Density of states near the Fermi level and Fermi velocity of crystals that contain aluminium

We consider 19 crystals that contain aluminium. Their density of states near the Fermi level and Fermi velocity were calculated with VASP 6.6.1 at the LAK level and are listed below. Structural relaxation was carried out beforehand, with PBEsol.

```
crystal,structure,DOS within 0.2 eV of the Fermi level (states/eV per atom),mean Fermi velocity (×10⁵ m/s)
Al2Ir,P4/mmm,0.251,10.3
AlCu,P4/nmm,0.214,10.0
GaAlSb2,R-3m,0.484,9.6
AlGaPdPt,P4mm,0.335,9.3
AlBAsN,Pmm2,0.185,8.6
AlGaSbN,Pmm2,0.259,8.2
LiAl2Ir,Heusler,0.369,8.2
AlGaCoPd,P4mm,0.297,7.1
Al2Ni,P-3m1,0.355,6.6
InAlSb2,P-6m2,0.641,5.6
TaAl2,I4/mmm,0.680,5.2
TiAl3,I4/mmm,0.386,5.2
AlCo,R-3m,0.495,4.7
TaAl,C2/m,0.455,4.6
Al2CoNi,P4/mmm,0.520,3.9
Ti2AlRh,P4/mmm,0.935,3.5
Al2Mo,I4/mmm,0.819,3.4
AlNi3,P-6m2,0.830,3.3
AlFe2Co,P4/mmm,0.781,2.9
```

As the Fermi velocity increases, the density of states near the Fermi level mostly decreases. An exception is GaAlSb2. Its Fermi velocity of 9.6 ×10⁵ m/s exceeds the 7.1 ×10⁵ m/s of AlGaCoPd, but its density of states near the Fermi level, 0.484 states/eV per atom, is higher than that of AlGaCoPd, 0.297 states/eV per atom. Comparing InAlSb2 with TaAl yields one more exception: the Fermi velocity is higher for InAlSb2 (5.6 ×10⁵ m/s) than for TaAl (4.6 ×10⁵ m/s), but the density of states near the Fermi level of InAlSb2 (0.641 states/eV per atom) is higher than that of TaAl (0.455 states/eV per atom). Of the crystals listed, Ti2AlRh has the highest density of states near the Fermi level, 0.935 states/eV per atom, and AlBAsN the lowest, 0.185 states/eV per atom.